### Crystals that contain tellurium, with band gaps

Given below are band gaps of 10 crystals that contain tellurium, as calculated with PBE using CP2K. Relaxation of the structures was done earlier, with PBEsol, a different method. The mean atomic mass column is fixed by composition and is not a result of the calculations.

\begin{tabular}{lrrr}
\hline
crystal & structure & mean atomic mass (u) & band gap (eV) \\
\hline
Hg6Te5Se & P3m1 & 160.0 & 0.000 \\
HgSnPb2Te4 & P4/mmm & 155.5 & 0.000 \\
Zr2Pb3Te7 & I4/mmm & 141.4 & 0.000 \\
Sn4TeSeS2 & Pm & 93.2 & 0.249 \\
Zn3Cd2Te2S3 & R3m & 77.2 & 0.000 \\
Y3AgTeSeS3 & P-6 & 75.3 & 1.656 \\
Ca2Ag2TeC & P-6m2 & 72.6 & 0.000 \\
TeO2 & P4\_12\_12 & 53.2 & 2.838 \\
In6TeO12 & R-3 & 53.1 & 1.137 \\
Sr2NiTeO6 & I4/m & 45.8 & 0.550 \\
\hline
\end{tabular}

Where the band gap is larger, the mean atomic mass is usually lower. The trend is not followed by Sn4TeSeS2 and Ca2Ag2TeC. The band gap of Sn4TeSeS2 is larger (0.249 eV, against 0.000 eV for Ca2Ag2TeC), while the mean atomic mass of Sn4TeSeS2, at 93.2 u, is higher than the 72.6 u of Ca2Ag2TeC. The mean band gap is 1.508 eV for the 3 crystals that contain oxygen and 0.272 eV for all others.